**Results for crystals that contain hydrogen: minimum direct gap, volume per atom and maximum zone-centre phonon frequency without LO shift**

We calculate the minimum direct gap, volume per atom and maximum zone-centre phonon frequency without LO shift of 6 crystals that contain hydrogen with PBE+D3, using CP2K, and collect the values in the table below. The mean atomic mass column derives from the formula of each crystal, not from the calculations.

| crystal | minimum direct gap (eV) | volume per atom (Å³) | max. phonon at Γ, no LO shift (cm⁻¹) | mean atomic mass (u) |
|---|---|---|---|---|
| K4HI3 (P4/mmm) | 3.445 | 40.7 | 471.54 | 67.3 |
| CsRbH2 (R-3m) | 2.534 | 29.9 | 710.78 | 55.1 |
| CaGaSiH (P3m1) | 1.316 | 16.9 | 1156.70 | 34.7 |
| CaGaGeH (P3m1) | 0.848 | 17.5 | 1204.85 | 45.9 |
| CaGaSnH (P3m1) | 0.799 | 20.3 | 1268.65 | 57.4 |
| LiAgH2 (R-3m) | 1.013 | 10.3 | 1673.36 | 29.2 |

- Ranking the crystals by maximum zone-centre phonon frequency without LO shift and by minimum direct gap gives broadly opposite orders, with a higher maximum zone-centre phonon frequency without LO shift usually meaning a smaller minimum direct gap.
- The tendency does not hold between LiAgH2 and CaGaGeH: the maximum zone-centre phonon frequency without LO shift is 1673.36 cm⁻¹ for LiAgH2 and 1204.85 cm⁻¹ for CaGaGeH, but the minimum direct gap is 1.013 eV for LiAgH2 and 0.848 eV for CaGaGeH, so LiAgH2 has the larger minimum direct gap.
- Of all entries, LiAgH2 reaches the highest maximum zone-centre phonon frequency without LO shift (1673.36 cm⁻¹), while K4HI3 shows the lowest (471.54 cm⁻¹).